# Calculated effective electron mass and band gap of crystals that contain tin

The values in the table were not taken from experiment but calculated with SCAN in VASP: they gave the effective electron mass and band gap of 10 crystals that contain tin. Before these calculations, the crystal structures had been relaxed with PBE. Unlike the other columns, the mean atomic mass was not calculated but taken from the chemical formula.

```
crystal,structure,electron mass (mₑ),band gap (eV),mean atomic mass (u)
GeSn2Te2Se,P3m1,0.33,0.41,107.4
GeSnPb2Cl8,P2/m,0.52,2.86,74.1
HfSn5C6,P31m,0.21,1.82,70.3
CaSnBi2O6,R-3,0.56,3.01,67.3
Hf2GeSnO8,Immm,0.34,2.36,56.4
GeSnO2,Imma,0.36,1.01,55.8
Hf2SiSnO8,Immm,0.39,2.52,52.6
BaCaSn2O6,P4/mmm,0.19,1.45,51.1
ZrSnO4,Pc,0.54,3.35,45.7
Li2ZnSnS4,Pmn2_1,0.31,2.20,40.8
```

The effective electron mass was largest for CaSnBi2O6 and smallest for BaCaSn2O6, with values of 0.56 mₑ and 0.19 mₑ. The table showed a tendency for the effective electron mass to be larger in crystals whose band gap was larger. This did not hold for Li2ZnSnS4 and GeSnO2. Although the band gap was larger for Li2ZnSnS4 (2.20 eV) than for GeSnO2 (1.01 eV), the effective electron mass of Li2ZnSnS4 (0.31 mₑ) was smaller than that of GeSnO2 (0.36 mₑ).